Table of band gap, electron affinity and ionisation energy for films with (001) faces

The table below lists the band gap, electron affinity and ionisation energy of 6 films with (001) faces, calculated with PBE in VASP.

```
crystal         crystal structure                     film  band gap (eV)  electron affinity (eV)  ionisation energy (eV)
Si(001)                      Cmcm         12.8 Å, H-capped          0.574                    3.87                     4.4
HfO2(001)                I4_1/amd                    7.9 Å          3.726                    2.19                     5.9
Na2SO4(001)                  Fddd                   15.6 Å          4.715                    2.26                     7.0
TaAlO4(001)                  C2/m                    6.2 Å          4.243                    2.55                     6.8
CaMgS2(001)                     –  10 Å, Ca at the surface          2.595                    1.96                     4.6
CaMg2ZnO4(001)                  –   9 Å, Ca at the surface          1.214                    1.37                     2.6
```

The smallest band gap is obtained for Si(001) (0.574 eV) and the largest band gap for Na2SO4(001) (4.715 eV). Ionisation energy and band gap follow each other loosely: the crystals with a higher ionisation energy are mostly those with a larger band gap. An exception is found for Si(001) and CaMg2ZnO4(001): Si(001) has the higher ionisation energy of the two (4.4 eV against 2.6 eV), yet its band gap is smaller (0.574 eV against 1.214 eV).